Band gap and minimum optical phonon frequency of crystals of space group P3m1 that contain boron

We calculated the band gap and minimum optical phonon frequency of 10 crystals of space group P3m1 that contain boron. The method was r2SCAN. The calculations ran in VASP 6.6.1.

| crystal | band gap (eV) | min. optical phonon at Γ (cm⁻¹) |
|---|---|---|
| NbGe2B | 0.00 | 133 |
| B2PN | 0.67 | 286 |
| InBN2 | 1.19 | 119 |
| AlBSbP | 0.87 | 94 |
| ScIn2BN4 | 0.95 | -362 |
| VGe2B | 0.00 | 147 |
| TaSn2B | 0.00 | 77 |
| TaGe2B | 0.00 | 116 |
| GaB2PN2 | 1.01 | 176 |
| GaBPN | 0.75 | 174 |

Sort the crystals by band gap. The minimum optical phonon frequency then follows no clear trend. Group the crystals by whether they contain germanium. There are 3 that do, with a mean band gap of 0.00 eV. The others have a mean band gap of 0.78 eV. Check the phonon table for negative frequencies. Each one stands for an imaginary frequency. Their presence means that this form of the structure is not stable.